The table lists maximum gap near the Fermi level and maximum atomic spin moment for 8 point defects in crystals that contain sulfur, all calculated with LDA in VASP. All structures come from an earlier relaxation with PBE, a different method.

| crystal | crystal structure | defect | max. gap near the Fermi level (eV) | max. spin moment of an atom (μB) |
|---|---|---|---|---|
| CdHgS2 | Cm | Hg vacancy (site 2 of 3), cell of 35 atoms | 0.32 | 0.00 |
| KNaH2S2 | Pm | H vacancy (site 2 of 2), cell of 35 atoms | 2.46 | 0.39 |
| S | P3_121 | Sb-doped, cell of 27 atoms | 1.02 | 0.29 |
| ZrSeS | – | Se vacancy (site 2 of 3), sheet, cell of 23 atoms | 1.04 | 0.00 |
| Ga2In2SeS3 | Pm | Pb-doped, cell of 32 atoms | 0.85 | 0.17 |
| Mo3Se2S4 | – | I-doped, sheet, cell of 27 atoms | 1.20 | 0.45 |
| NaLi2PS4 | I-4 | As-doped, cell of 32 atoms | 1.03 | 0.32 |
| HfSeS | – | Se vacancy, sheet, cell of 35 atoms | 0.96 | 0.00 |

In most cases, the maximum atomic spin moment is larger where the maximum gap near the Fermi level is larger. The Se vacancy in ZrSeS runs against this: its maximum gap near the Fermi level is larger than that of Sb-doped S (1.04 eV against 1.02 eV), yet its maximum atomic spin moment, 0.00 μB, is smaller than the 0.29 μB of Sb-doped S. For the Se vacancy in ZrSeS and As-doped NaLi2PS4, similar values of maximum gap near the Fermi level, 1.04 eV and 1.03 eV, come with distinct values of maximum atomic spin moment, 0.00 μB and 0.32 μB.